**Maximum shift of a host atom and defect formation energy for a set of calcium interstitials**

This table lists 10 calcium interstitials with their maximum shift of a host atom and defect formation energy. All values were calculated with PET-OMat-S in UPET.

| crystal | crystal structure | defect | max. shift of a host atom (Å) | defect formation energy (eV) |
|---|---|---|---|---|
| CaHfAg2Sb4 | P4mm | Ca interstitial, cell of 33 atoms | 2.14 | 0.80 |
| Ca2ZnN2 | I4/mmm | Ca interstitial, cell of 26 atoms | 1.06 | 2.84 |
| SrCa6Pb | P4/mmm | Ca interstitial, cell of 33 atoms | 0.94 | 1.36 |
| CaCd3 | Cu3Au type | Ca interstitial, cell of 33 atoms | 0.80 | 0.01 |
| CaCN2 | R-3m | Ca interstitial, cell of 33 atoms | 0.61 | 2.02 |
| Ca2ZrHfS6 | R3 | Ca interstitial, cell of 31 atoms | 0.47 | −1.73 |
| CaGe2 | R-3m | Ca interstitial, cell of 25 atoms | 0.30 | 1.73 |
| CaGa2P2 | P6_3/mmc | Ca interstitial, cell of 31 atoms | 0.27 | 0.41 |
| Ca2Ge | antifluorite | Ca interstitial, cell of 49 atoms | 0.17 | 1.29 |
| CaI2 | Pnnm | Ca interstitial, cell of 25 atoms | 0.11 | 1.23 |

Sorting the entries by defect formation energy does not put them in any recognisable order of maximum shift of a host atom. The highest defect formation energy in the table belongs to the Ca interstitial in Ca2ZnN2, at 2.84 eV, and the lowest to the Ca interstitial in Ca2ZrHfS6, at −1.73 eV. Neutral defects only are considered here. Their energies count atoms as exchanged with the pure elements.